Density, mean nearest-neighbour distance and formation energy across crystals that contain gallium, calculated values

This memo covers 8 crystals that contain gallium. For each one the table gives the density, mean nearest-neighbour distance and formation energy, calculated with PBEsol in VASP.

<table>
<tr><th>crystal</th><th>structure</th><th>density (g/cm³)</th><th>mean nearest-neighbour distance (Å)</th><th>formation energy (eV/atom)</th></tr>
<tr><td>LaGa2</td><td>Imma</td><td>6.989</td><td>2.7982</td><td>-0.667</td></tr>
<tr><td>La2Sc4GaInN8</td><td>Cmmm</td><td>5.949</td><td>2.2225</td><td>-1.164</td></tr>
<tr><td>MgZnGa4O8</td><td>F-43m</td><td>5.648</td><td>1.9792</td><td>-2.070</td></tr>
<tr><td>Ga3InAs4</td><td>P-43m</td><td>5.396</td><td>2.4834</td><td>-0.268</td></tr>
<tr><td>Al3Ga4BiAs6</td><td>I-4m2</td><td>5.045</td><td>2.4826</td><td>-0.262</td></tr>
<tr><td>GaCuSeS</td><td>P3m1</td><td>5.006</td><td>2.2990</td><td>-0.406</td></tr>
<tr><td>YSc6GaN8</td><td>C2</td><td>4.907</td><td>2.2094</td><td>-1.764</td></tr>
<tr><td>Al6GaBAs8</td><td>P3m1</td><td>4.013</td><td>2.3831</td><td>-0.267</td></tr>
</table>

LaGa2 has the largest mean nearest-neighbour distance in the table, at 2.7982 Å, and MgZnGa4O8 the smallest mean nearest-neighbour distance, at 1.9792 Å. In general, a larger mean nearest-neighbour distance goes with a higher formation energy in this set, with some exceptions. Not every crystal fits. Compared with Al6GaBAs8, LaGa2 has a larger mean nearest-neighbour distance (2.7982 Å versus 2.3831 Å) but a lower formation energy (-0.667 eV/atom versus -0.267 eV/atom).